**Films with (001) faces that contain nitrogen: electron affinity, band gap, mean nearest-neighbour distance and surface energy**

The table lists the electron affinity, band gap, mean nearest-neighbour distance and surface energy of 9 films with (001) faces that contain nitrogen. All values were calculated with PBEsol in VASP 6.6.1.

| crystal | crystal structure | film | electron affinity (eV) | band gap (eV) | mean nearest-neighbour distance (Å) | surface energy (J/m²) |
|---|---|---|---|---|---|---|
| Sc2GaN3(001) | I4/mmm | 19.7 Å | 3.3 | 0.19 | 2.13 | 1.076 |
| ScAlN2(001) | I4_1/amd | 4.2 Å | 2.6 | 1.08 | 2.05 | 1.489 |
| SiGeN2O(001) | P2_1 | 14.4 Å | 3.8 | 2.76 | 1.70 | 1.592 |
| NbNO(001) | P2_1/c | 7.6 Å | 5.3 | 1.63 | 1.93 | 1.607 |
| YWN3(001) | C2/c | 8.7 Å | 4.0 | 1.59 | 1.92 | 1.653 |
| Sb3N5(001) | Cmcm | 15.6 Å | 5.5 | 0.25 | 2.04 | 1.692 |
| Ta3N5(001) | Cmcm | 10.2 Å | 3.6 | 1.16 | 1.95 | 1.885 |
| Zr2N2O(001) | Pnma | 8.4 Å | 3.7 | 1.68 | 2.04 | 2.060 |
| Sc2AlN3(001) | Immm | 13.7 Å | 2.8 | 0.57 | 2.09 | 2.823 |

Crystals with a larger mean nearest-neighbour distance mostly have a smaller band gap. This is a tendency, not a strict rule. Zr2N2O(001) and YWN3(001) do not fit the tendency. Zr2N2O(001) has a larger mean nearest-neighbour distance (2.04 Å, against 1.92 Å for YWN3(001)). Its band gap is larger all the same (1.68 eV, against 1.59 eV).